Table of mean nearest-neighbour distance and work function for films with (100) faces that contain oxygen

Below are mean nearest-neighbour distance and work function of 9 films with (100) faces that contain oxygen, all computed with LDA using the unnamed plane-wave code.

```
crystal            crystal structure                     film  mean nearest-neighbour distance (Å)  work function (eV)
Bi2SeO2(100)                  I4/mmm                    5.8 Å                               2.3692                4.41
SrLaCuO4(100)                   I4mm                    5.7 Å                               2.0945                4.66
Co3Pd2PtSeO5(100)                  –  13 Å, Se at the surface                               1.9151                5.26
Mn2SeO3(100)                       –   9 Å, Se at the surface                               1.9266                5.40
Co3Pd2PtO6(100)                    –   13 Å, O at the surface                               1.8444                5.72
Mn2SO3(100)                        –    9 Å, S at the surface                               1.8930                6.01
TiIrO4(100)                        –   10 Å, O at the surface                               1.9045                6.16
V2CuO6(100)                      P-1                    6.7 Å                               1.7142                6.49
MnO2(100)                       Pnma                   13.6 Å                               1.8301                6.82
```

With 6.82 eV, MnO2(100) tops the table in work function. At the bottom is Bi2SeO2(100), with 4.41 eV. Where the work function is larger, the mean nearest-neighbour distance is usually smaller. Compared with Co3Pd2PtO6(100), TiIrO4(100) has a larger work function (6.16 eV, 5.72 eV) and still a larger mean nearest-neighbour distance (1.9045 Å, 1.8444 Å). The 3 crystals that contain selenium have a mean work function of 5.02 eV, the others one of 5.98 eV.